Here we present mean nearest-neighbour distance and surface energy for 19 films that contain phosphorus, all calculated with MACE-MPA-0 in MACE.

| crystal | crystal structure | film | mean nearest-neighbour distance (Å) | surface energy (J/m²) |
|---|---|---|---|---|
| MnCoP(010) | Pnma | 5.1 Å | 2.2544 | 1.94 |
| Al2AsP(11-20) | P3m1 | 11.9 Å | 2.3730 | 0.64 |
| AlB2PN2(100) | Imm2 | 8.0 Å | 1.6589 | 0.72 |
| Al2Ga2AsP3(010) | Cm | 7.8 Å | 2.3492 | 0.66 |
| Ta3As2P(010) | Imm2 | 10.2 Å | 2.5382 | 2.29 |
| MgZn2P2(11-20) | P-3m1 | 5.9 Å | 2.4654 | 0.74 |
| AlTlAsP(11-20) | P3m1 | 4.1 Å | 2.4159 | 0.41 |
| VMnP(100) | P4/nmm | 3.5 Å | 2.3818 | 1.89 |
| AlPO4(100) | I-4 | 7.6 Å | 1.5704 | 1.12 |
| MoP(11-20) | WC type | 4.9 Å | 2.4201 | 2.29 |
| Mg2PCl(11-20) | P-6m2 | 13.4 Å | 2.5363 | 0.25 |
| Al4InAs2P3(100) | Imm2 | 8.0 Å | 2.3882 | 0.67 |
| YZnPO(11-20) | R-3m | 3.8 Å | 2.2619 | 0.87 |
| In2AsP(11-20) | P3m1 | 6.3 Å | 2.5693 | 0.47 |
| CrP(010) | Pnma | 9.1 Å | 2.2954 | 1.93 |
| AlBP2(11-20) | R3m | 5.3 Å | 2.0179 | 0.48 |
| AlGaPN(11-20) | R3m | 7.1 Å | 1.9868 | 0.59 |
| SrMn2P2(11-20) | P-3m1 | 7.5 Å | 2.4213 | 1.03 |
| GaBP2(11-20) | P3m1 | 5.2 Å | 2.0311 | 0.43 |

The mean nearest-neighbour distance does not follow the surface energy in any obvious way here. The mean surface energy comes to 1.62 J/m² across the 3 crystals that contain manganese, and to 0.91 J/m² across the others.